### Calculated mean nearest-neighbour distance and net spin moment per atom for films with (10-10) faces

This table holds the calculated mean nearest-neighbour distance and net spin moment per atom of 13 films with (10-10) faces. The calculations were done in VASP at the PBEsol level.

\begin{tabular}{lrrrr}
\hline
crystal & crystal structure & film & mean nearest-neighbour distance (Å) & net moment per atom (μB) \\
\hline
Cr3NiSb4(10-10) & P-3m1 & 6.8 Å & 2.60 & 1.18 \\
MnPdGe(10-10) & P-62m & 4.1 Å & 2.55 & 1.33 \\
FePd(10-10) & NiAs type & 9.3 Å & 2.54 & 1.62 \\
CrFeSb2(10-10) & P-3m1 & 6.8 Å & 2.54 & 1.09 \\
FeSb(10-10) & NiAs type & 13.7 Å & 2.51 & 0.72 \\
CoPd(10-10) & – & 9 Å, Co at the surface & 2.50 & 1.12 \\
CoRh(10-10) & R-3m & 5.3 Å & 2.46 & 1.24 \\
NiCu(10-10) & R-3m & 5.0 Å & 2.40 & 0.20 \\
FeGe(10-10) & – & 7 Å, Ge at the surface & 2.39 & 0.77 \\
AlCo(10-10) & R-3m & 3.9 Å & 2.34 & 0.42 \\
Ta3Mo2N5(10-10) & – & 8 Å, Mo at the surface & 2.05 & 0.11 \\
Ta3V2N5(10-10) & – & 8 Å, V at the surface & 2.03 & 0.21 \\
Mg2Zn3CuO6(10-10) & – & 10 Å, Cu at the surface & 1.98 & 0.07 \\
\hline
\end{tabular}

On the whole, a larger net spin moment per atom tends to come with a larger mean nearest-neighbour distance. This does not hold for CoRh(10-10) and CrFeSb2(10-10). The net spin moment per atom of CoRh(10-10) is larger (1.24 μB against 1.09 μB), but its mean nearest-neighbour distance of 2.46 Å is smaller than the 2.54 Å of CrFeSb2(10-10).

The 3 crystals that contain palladium have a mean net spin moment per atom of 1.36 μB, while the others average 0.60 μB. The largest net spin moment per atom in the table belongs to FePd(10-10), with 1.62 μB, and the smallest to Mg2Zn3CuO6(10-10), with 0.07 μB.